**Worked example: work function, density of states near the Fermi level and surface energy of films with (100) faces**

The work function, density of states near the Fermi level and surface energy of 6 films with (100) faces were calculated with PBEsol in GPAW 26.7.0, and the results are collected in the following table.

```
crystal        crystal structure    film  work function (eV)  DOS within 0.2 eV of the Fermi level (states/eV per atom)  surface energy (J/m²)
Al3Cu2Ir(100)               Cmmm   4.2 Å                4.70                                                        0.4                   1.46
PdPtSiGe(100)             Pmn2_1   7.1 Å                4.77                                                        0.4                   1.53
MoP2(100)                   C2/m  14.7 Å                4.63                                                        0.3                   1.73
CoCu(100)                   C2/m  12.1 Å                4.98                                                        0.9                   2.04
YMn2GeC(100)                Cmcm   5.6 Å                4.03                                                        0.7                   2.21
PtRu3(100)                  Imm2   4.1 Å                4.71                                                        1.6                   3.09
```

If we order the crystals by surface energy, the density of states near the Fermi level mostly increases along the list, so a higher surface energy tends to come with a higher density of states near the Fermi level. One exception is MoP2(100) compared with Al3Cu2Ir(100). Its surface energy of 1.73 J/m² exceeds the 1.46 J/m² of Al3Cu2Ir(100), while its density of states near the Fermi level of 0.3 states/eV per atom is lower than the 0.4 states/eV per atom of Al3Cu2Ir(100). Of all the crystals in the table, PtRu3(100) has the highest surface energy, 3.09 J/m², and Al3Cu2Ir(100) the lowest, 1.46 J/m².